**Results for crystals of space group Amm2: band gaps**

This entry records the band gaps of 7 crystals of space group Amm2. The values came from mBJ calculations run in VASP 6.6.1. Structures used here came from an earlier relaxation with PBE. The mean atomic mass in the table was not calculated in these runs. It follows from the formula.

| crystal | mean atomic mass (u) | band gap (eV) |
|---|---|---|
| Al2In2AsP3 | 56.43 | 2.1 |
| CaZn3Te4 | 93.33 | 2.2 |
| CaZn3Se4 | 69.01 | 2.7 |
| CaZn3O4 | 37.53 | 3.2 |
| CaZn3S4 | 45.56 | 3.6 |
| Zr3TiO8 | 37.46 | 3.6 |
| Sr2ZrTiO6 | 41.03 | 3.7 |

A higher mean atomic mass tended to go with a smaller band gap in this table. Against this tendency, the band gap of CaZn3S4 (3.6 eV) was larger than that of CaZn3O4 (3.2 eV), even though CaZn3S4 had the higher mean atomic mass (45.56 u against 37.53 u). Sr2ZrTiO6 came out with the largest band gap (3.7 eV), while Al2In2AsP3 had the smallest band gap (2.1 eV). Mean band gap: 3.5 eV for the 3 crystals that contain oxygen, 2.7 eV for the others. Series: CaZn3O4 3.2 eV, CaZn3S4 3.6 eV, CaZn3Se4 2.7 eV, CaZn3Te4 2.2 eV. Down the group, the band gap neither rose nor fell all the way.